For 8 crystals that contain zirconium, the table lists formation energy and mean nearest-neighbour distance. These are calculated values, obtained with r2SCAN in VASP.

```
crystal	structure	formation energy (eV/atom)	mean nearest-neighbour distance (Å)
Zr3Ge4Sn2C	Imm2	0.203	2.516
Zr3TiRe8	P3m1	-0.386	2.727
Zr2TiWSi4	Pm	-0.620	2.525
ZrHf2PC	R3m	-0.903	2.399
Zr3HfSn4S16	P2/m	-1.089	2.557
ZrHfMoN3	I4mm	-1.454	2.181
ZrMnO3	R-3	-3.008	2.061
ZrHf2NbO8	P-42m	-3.521	2.034
```

Zr3Ge4Sn2C has the highest formation energy in the table, at 0.203 eV/atom, and ZrHf2NbO8 the lowest, at -3.521 eV/atom. There is a general tendency for the mean nearest-neighbour distance to be larger where the formation energy is higher. There are exceptions, such as Zr3Ge4Sn2C compared with Zr3HfSn4S16. The formation energy is higher for Zr3Ge4Sn2C, at 0.203 eV/atom rather than -1.089 eV/atom, and yet the mean nearest-neighbour distance is smaller, at 2.516 Å rather than 2.557 Å.